**Screening crystals that contain barium by formation energy and band gap**

The table below lists the formation energy and band gap of 12 crystals that contain barium, calculated with r2SCAN in GPAW. Mean atomic masses were not computed in this study but derived from the formulas.

\begin{tabular}{lrrrr}
\hline
crystal & structure & mean atomic mass (u) & formation energy (eV/atom) & band gap (eV) \\
\hline
BaPdS2 & Imma & 77 & -1.2302 & 0.43 \\
Ba3HfSn2S9 & Cmmm & 74 & -1.4858 & 0.00 \\
BaTiS3 & P6\_3/mmc & 56 & -1.9576 & 0.00 \\
Ba2Sn3PbO9 & P4/mmm & 65 & -2.1524 & 1.79 \\
Ba2InSbO6 & Fm-3m & 61 & -2.4075 & 1.70 \\
Ba2NbSbO6 & Amm2 & 59 & -2.6134 & 0.00 \\
Ba2TaSnO6 & P4/mmm & 67 & -2.7795 & 0.00 \\
Ba3Ti2SnO9 & P4/mmm & 51 & -3.0589 & 2.19 \\
Ba2Zr4SnPbO12 & Amm2 & 58 & -3.1313 & 3.23 \\
Ba2NbAlO6 & P4/mmm & 49 & -3.1482 & 0.68 \\
Ba3Zr2TiO9 & P4/mmm & 52 & -3.5090 & 2.23 \\
Ba4ZrHf2TiO12 & P4/mmm & 62 & -3.5533 & 2.81 \\
\hline
\end{tabular}

Sorting the table by formation energy shows the band gap mostly decreasing as the formation energy increases. The rule does not hold for every pair. Although Ba2Sn3PbO9 has the higher formation energy (-2.1524 eV/atom, compared with -2.7795 eV/atom for Ba2TaSnO6), its band gap of 1.79 eV is larger than the 0.00 eV of Ba2TaSnO6. The tendency fails for BaPdS2 and Ba2NbSbO6 as well. Although BaPdS2 is the one with the higher formation energy, at -1.2302 eV/atom versus -2.6134 eV/atom, its band gap of 0.43 eV is larger than the 0.00 eV of Ba2NbSbO6. Mean band gap: 2.76 eV for the 3 crystals that contain zirconium, 0.75 eV for all others. Although the formation energy of Ba2Zr4SnPbO12 (-3.1313 eV/atom) is close to that of Ba2NbAlO6 (-3.1482 eV/atom), their band gap differs clearly, at 3.23 eV and 0.68 eV.